# Crystals of space group I-42m that contain tellurium: minimum optical phonon frequency and lattice parameter a

In this experiment 8 crystals of space group I-42m that contain tellurium were calculated with PBEsol in GPAW 26.7.0, and their minimum optical phonon frequency and lattice parameter a are set out below.

| crystal | min. optical phonon at Γ (cm⁻¹) | a (Å) |
|---|---|---|
| Cs2HgSnTe4 | 27 | 9.006 |
| Rb2HgSnTe4 | 27 | 8.737 |
| K2HgSnTe4 | 27 | 8.523 |
| KAg2SbTe4 | -31 | 7.294 |
| NaAlCd2Te4 | 29 | 6.703 |
| LiAlCd2Te4 | 41 | 6.417 |
| AlCd2CuTe4 | 44 | 6.203 |
| CdCu2SiTe4 | 42 | 6.084 |

On the whole, the lattice parameter a is smaller where the minimum optical phonon frequency is higher. The tendency fails for Cs2HgSnTe4 relative to KAg2SbTe4: the minimum optical phonon frequency is higher for Cs2HgSnTe4 (27 cm⁻¹, as against -31 cm⁻¹), whereas the lattice parameter a is larger (9.006 Å, as against 7.294 Å). A mean minimum optical phonon frequency of 39 cm⁻¹ is found for the 4 crystals that contain cadmium, and of 12 cm⁻¹ for the rest. AlCd2CuTe4 shows the highest minimum optical phonon frequency in the table (44 cm⁻¹), KAg2SbTe4 the lowest (-31 cm⁻¹). Any negative phonon frequency in the table is to be read as an imaginary frequency. It indicates that the structure is unstable in this form.